# Table of minimum direct gaps for crystals of space group I-4

For 8 crystals of space group I-4 I computed the minimum direct gaps using PBE as implemented in Quantum ESPRESSO 7.5. The values are collected below. Before these calculations I relaxed the structures with PBEsol. Mean atomic masses follow from the formulas and are given here only for comparison.

```
crystal	mean atomic mass (u)	minimum direct gap (eV)
Cd4HgSe5	104.51	0.286
LiLaW2Se8	95.44	0.430
Cd4HgTe5	128.82	0.448
AlGaCu2Te4	91.77	0.712
Cd4HgS5	81.05	0.808
GeSnS4	53.26	2.055
GaPO4	27.45	5.131
BPO4	17.63	7.575
```

The largest minimum direct gap here belongs to BPO4, at 7.575 eV. At the other end is Cd4HgSe5, with 0.286 eV. I see the minimum direct gap and the mean atomic mass moving in opposite directions in most cases: a crystal with a larger minimum direct gap usually has a lower mean atomic mass. Compare Cd4HgTe5 with Cd4HgSe5: the first has the larger minimum direct gap (0.448 eV against 0.286 eV) and still the higher mean atomic mass (128.82 u against 104.51 u).